# Minimum direct gaps calculated for crystals that contain oxygen

The following table summarizes the minimum direct gaps of 14 crystals that contain oxygen, as calculated with Quantum ESPRESSO at the rev-vdW-DF2 level. All calculations were performed on geometries previously relaxed with PBE. The values of the mean atomic mass follow from the formula of each crystal and are not computed quantities.

```
crystal	structure	minimum direct gap (eV)	mean atomic mass (u)
LaLuTa2O8	C2	4.162	67
La2LuYO6	Pm	4.273	64
LuYO3	P3m1	4.277	62
WO3	P4/nmm	0.594	58
ZrHfO4	Pc	4.216	56
LuScO3	P3m1	4.071	54
KZr2BiO6	Pmm2	3.282	53
ScTa2GaO8	Imm2	2.351	50
LuAlO3	P3m1	3.074	50
ScTaO4	P2_1	3.205	48
Sr2TaAlO6	Fm-3m	3.627	48
Zn5CdO6	P3m1	0.167	45
AlGaCu2O4	P-3m1	1.962	36
LiSbO3	R-3	2.979	35
```

In most cases, the mean atomic mass is higher where the minimum direct gap is larger. An exception is found for Sr2TaAlO6 and WO3. The minimum direct gap of Sr2TaAlO6 is larger (3.627 eV against 0.594 eV), yet its mean atomic mass is lower (48 u against 58 u).

These calculations do not reveal whether each of the crystals can be produced. Several of them have so far been described only on paper.